Table of density, formation energy and volume per atom for crystals of space group R3m

Here we report calculated density, formation energy and volume per atom for 13 crystals of space group R3m. All values come from PET-MAD-S 1.6+D3(BJ) calculations run in UPET.

```
crystal	density (g/cm³)	formation energy (eV/atom)	volume per atom (Å³)
SnPbBiP	6.3	0.092	37.30
Ga5SbAs4	5.4	-0.380	23.61
WSeS	8.5	-0.817	19.16
GaInSbAs	5.6	-0.298	28.18
SnPbAsP	5.5	-0.023	32.83
Mg5Se2S3	2.6	-1.614	23.72
AlIn4Sb2P3	4.9	-0.279	27.69
Ga5AsP4	4.5	-0.498	20.39
Cd3Hg2Se2S3	6.2	-0.583	26.61
SnPbSbP	5.5	0.049	36.11
In2TeSe	5.6	-0.548	32.20
W4SeS7	7.9	-0.966	18.19
ZnPbSe2	6.2	-0.537	28.80
```

Crystals with a higher formation energy mostly show a larger volume per atom too, although not every pair need follow this. Ga5SbAs4 and In2TeSe run against this pattern. Ga5SbAs4 has the higher formation energy (−0.380 eV/atom vs. −0.548 eV/atom), and still its volume per atom, 23.61 Å³, is smaller than the 32.20 Å³ found for In2TeSe. Splitting the table, we find a mean volume per atom of 35.41 Å³ for the 3 crystals that contain tin and of 24.86 Å³ for all others.